Calculated density and minimum optical phonon frequency of crystals of space group R-3m that contain nitrogen

I calculated the density and minimum optical phonon frequency of 6 crystals of space group R-3m that contain nitrogen with PBE, using the unnamed plane-wave code, and the values are collected below.

| crystal | density (g/cm³) | min. optical phonon at Γ (cm⁻¹) |
|---|---|---|
| La2PN | 5.87 | -113 |
| Sc4GaN5 | 4.77 | 92 |
| Sc4InN5 | 5.14 | 95 |
| Sc5PN4 | 4.08 | 110 |
| Sc4AlN5 | 4.22 | 121 |
| TiNbN2 | 6.88 | 127 |

At the top of the range in density is TiNbN2 with 6.88 g/cm³, at the bottom Sc5PN4 with 4.08 g/cm³. In this table I see no clear relation between the minimum optical phonon frequency and the density. The series Sc4AlN5 4.22 g/cm³, Sc4GaN5 4.77 g/cm³, Sc4InN5 5.14 g/cm³ changes a single element down its group, and the density rises step by step.

A reminder on reading the table: I write imaginary phonon frequencies with a minus sign, and a structure with any of them is not stable in this form.